Minimum direct gap, effective electron mass and density for a set of crystals that contain selenium

For each of 10 crystals that contain selenium the table gives minimum direct gap, effective electron mass and density from r2SCAN calculations run in VASP 6.6.1.

```
crystal,structure,minimum direct gap (eV),electron mass (mₑ),density (g/cm³)
Cd3Pb3SeS5,P3m1,1.150,0.813,5.483
Al2SeS2,Imm2,1.647,0.403,2.867
Ge4Sn3Te6Se,Cm,0.453,0.234,5.993
Mg2CdSe2S,Imm2,2.634,0.213,3.760
Zn2BeSe2S,Imm2,2.648,0.195,4.618
MgZn2Te2Se,Cm,1.467,0.166,4.834
AlInSe3,Cm,1.412,0.144,5.120
AlGa3Ag4Se8,C2,1.013,0.114,5.442
Mg2Hg3Te4Se,Imm2,0.506,0.065,6.130
Zn2Hg2Se3S,Pm,0.409,0.055,6.601
```

The highest density belongs to Zn2Hg2Se3S, at 6.601 g/cm³, and the lowest density to Al2SeS2, at 2.867 g/cm³. Sorting by density roughly reverses the order by minimum direct gap, with smaller minimum direct gaps mostly among crystals of higher density. Not every pair fits. Although the density of Zn2BeSe2S is higher than that of Al2SeS2 (4.618 g/cm³, 2.867 g/cm³), its minimum direct gap, 2.648 eV, is larger than the 1.647 eV of Al2SeS2.